### The maximum shift of a host atom and gap between filled and empty levels of oxygen interstitials

Calculations with PBEsol in CP2K 2026.2 supplied the maximum shift of a host atom and gap between filled and empty levels for the 11 oxygen interstitials listed here.

```
crystal      crystal structure                                                                     defect  max. shift of a host atom (Å)  gap between filled and empty levels (eV)
CsBr                 rock salt                                           O interstitial, cell of 33 atoms                           0.48                                     2.496
ZrTi3O8                     Cm                                           O interstitial, cell of 37 atoms                           0.71                                     2.341
HfTi3O8                   P2/m                                           O interstitial, cell of 25 atoms                           0.28                                     1.921
SrTiO3                    P4mm                                           O interstitial, cell of 31 atoms                           0.69                                     1.783
GeO2                      Pa-3                                           O interstitial, cell of 25 atoms                           0.57                                     0.750
Al3Ga2InAs6                 Cm                                           O interstitial, cell of 25 atoms                           0.43                                     0.687
PbTe                 rock salt                                           O interstitial, cell of 33 atoms                           0.72                                     0.414
KSnAs                   P6_3mc                                           O interstitial, cell of 25 atoms                           0.34                                     0.271
PbSe                 rock salt                                           O interstitial, cell of 33 atoms                           0.60                                     0.182
YPtBi                      R3m  O interstitial, −1.5% biaxial strain in the (111) plane, cell of 25 atoms                           0.45                                     0.000
Si                        Ia-3                                           O interstitial, cell of 33 atoms                           0.42                                     0.000
```

Knowing the maximum shift of a host atom of one of these crystals says little about its gap between filled and empty levels. Of all the entries, the O interstitial in PbTe shows the largest maximum shift of a host atom and the O interstitial in HfTi3O8 the smallest: 0.72 Å against 0.28 Å. Although their maximum shifts of a host atom are almost equal (0.71 Å for the O interstitial in ZrTi3O8, 0.72 Å for the O interstitial in PbTe), the two differ markedly in gap between filled and empty levels, at 2.341 eV and 0.414 eV.